## A table of Young's modulus, transverse speed of sound, elastic constant C44 and Poisson's ratio for crystals that contain sulfur

The table below lists the Young's modulus, transverse speed of sound, elastic constant C44 and Poisson's ratio of 10 crystals that contain sulfur. All values were calculated with PBE using the unnamed plane-wave code.

\begin{tabular}{lrrrr}
\hline
crystal & Young's modulus (GPa) & transverse speed of sound (km/s) & C44 (GPa) & Poisson's ratio \\
\hline
LuHS (P4/nmm) & 147.8 & 2.7 & 56 & 0.230 \\
KSbS2 (R-3m) & 59.6 & 2.6 & 24 & 0.249 \\
Ga2HgS4 (P-42m) & 56.4 & 2.2 & 25 & 0.280 \\
AuPS4 (I-4) & 30.7 & 1.7 & 18 & 0.281 \\
HfSO (P2\_13) & 152.0 & 2.7 & 58 & 0.316 \\
Cd2PbSe2S (P-3m1) & 64.5 & 1.9 & 27 & 0.316 \\
Zn3Cd3Se5S (P3m1) & 51.5 & 1.9 & 16 & 0.331 \\
Mg2Cd4TeS5 (P3m1) & 45.4 & 2.0 & 14 & 0.346 \\
Cd3TeS2 (I-4m2) & 41.6 & 1.8 & 21 & 0.349 \\
CdHgTeS (P-4m2) & 36.1 & 1.5 & 17 & 0.355 \\
\hline
\end{tabular}

Of all the crystals listed, HfSO has the highest Young's modulus, at 152.0 GPa. The lowest Young's modulus belongs to AuPS4, at 30.7 GPa. If we compare the transverse speed of sound with the Young's modulus, we see a general tendency for a higher transverse speed of sound to come with a higher Young's modulus. We should not read too much into this tendency. For Ga2HgS4 the transverse speed of sound is 2.2 km/s and for Cd2PbSe2S it is 1.9 km/s, so Ga2HgS4 has the higher transverse speed of sound. Its Young's modulus, however, is lower, at 56.4 GPa against 64.5 GPa.